We consider 12 crystals of space group Amm2. Their density and volume per atom were computed in GPAW 26.7.0 at the PBEsol level and are listed below. The mean atomic mass in the table was not computed. It is fixed by the chemical formula.

| crystal | mean atomic mass (u) | density (g/cm³) | volume per atom (Å³) |
|---|---|---|---|
| ZrNbIr2 | 142.14 | 13.98 | 16.89 |
| NiPd5Ge3 | 89.85 | 10.46 | 14.26 |
| AlGaIn2As4 | 78.25 | 5.12 | 25.39 |
| ZrSnPb2O6 | 72.03 | 8.51 | 14.05 |
| SrScSi2Sn2 | 71.03 | 5.17 | 22.80 |
| BaSrHf2O6 | 67.79 | 8.05 | 13.98 |
| Ni3Pd2RuSi3 | 63.80 | 8.67 | 12.22 |
| ZnAl4Ag2Pd | 61.93 | 6.57 | 15.65 |
| Si3Ge4Sn | 61.69 | 4.44 | 23.06 |
| ZrNbSi4 | 49.41 | 5.30 | 15.49 |
| KNbS3 | 45.64 | 3.31 | 22.91 |
| Li2Ga4CuAgS8 | 45.04 | 3.78 | 19.79 |

Of all entries, AlGaIn2As4 has the largest volume per atom (25.39 Å³). At the other end stands Ni3Pd2RuSi3, with 12.22 Å³. Crystals with a larger volume per atom tend to have a lower density. The rule is not strict. Not every pair follows this. ZrNbIr2 has a volume per atom of 16.89 Å³, and BaSrHf2O6 one of 13.98 Å³. The density of ZrNbIr2 is higher, however, at 13.98 g/cm³ compared with 8.05 g/cm³. Why is ZrNbIr2 denser than BaSrHf2O6, when its volume per atom is larger? The answer lies in the mean atomic mass, 142.14 u for ZrNbIr2 and 67.79 u for BaSrHf2O6. Density is this mass divided by the volume per atom. AlGaIn2As4 and KNbS3 also run against the tendency. With 25.39 Å³, the volume per atom of AlGaIn2As4 is larger than the 22.91 Å³ of KNbS3. The density of AlGaIn2As4, at 5.12 g/cm³, is higher than that of KNbS3, at 3.31 g/cm³. AlGaIn2As4 is denser than KNbS3 despite a larger volume per atom. Its atoms weigh 78.25 u on average, whereas those of KNbS3 weigh 45.64 u. The greater mass explains the higher density. Of the crystals listed, 3 contain palladium. Their mean volume per atom is 14.04 Å³. The mean for the remainder is 19.37 Å³.